Calculated shear modulus, volume per atom and bulk modulus for crystals of four elements

The shear modulus, volume per atom and bulk modulus given here for 9 crystals of four elements were obtained by calculation, using PET-MAD-S 1.6+D3(BJ) as implemented in UPET 0.3.1.

```
crystal     structure  shear modulus (GPa)  volume per atom (Å³)  bulk modulus (GPa)
Li2TiMoO6          R3                   59                   9.9              109.49
Sr2TaInN4        C2/m                   98                  13.9              161.25
Zn2Cd2TeS3       Pmm2                   22                  24.0               61.43
HfSnSe2S2       P-3m1                   25                  24.1               41.11
Mg2Cd4TeS5       P3m1                   16                  25.6               56.36
Cd3HgSeS3          Pm                   14                  26.0               57.95
Sb4Te2SeS3         Pm                   14                  27.9               22.95
KLaBrCl3          R3m                   12                  31.0               24.40
AlGaIn3Sb5         Cm                   23                  32.0               46.38
```

- Looking at the volume per atom and the bulk modulus side by side, one tends to fall as the other rises.
- Cd3HgSeS3 and HfSnSe2S2 go against this tendency. The volume per atom of Cd3HgSeS3 (26.0 Å³) is larger than that of HfSnSe2S2 (24.1 Å³), yet its bulk modulus (57.95 GPa) is higher than the bulk modulus of HfSnSe2S2 (41.11 GPa).
- Another case is AlGaIn3Sb5, whose volume per atom of 32.0 Å³ is larger than the 27.9 Å³ of Sb4Te2SeS3, while its bulk modulus, 46.38 GPa, is higher than the 22.95 GPa of Sb4Te2SeS3.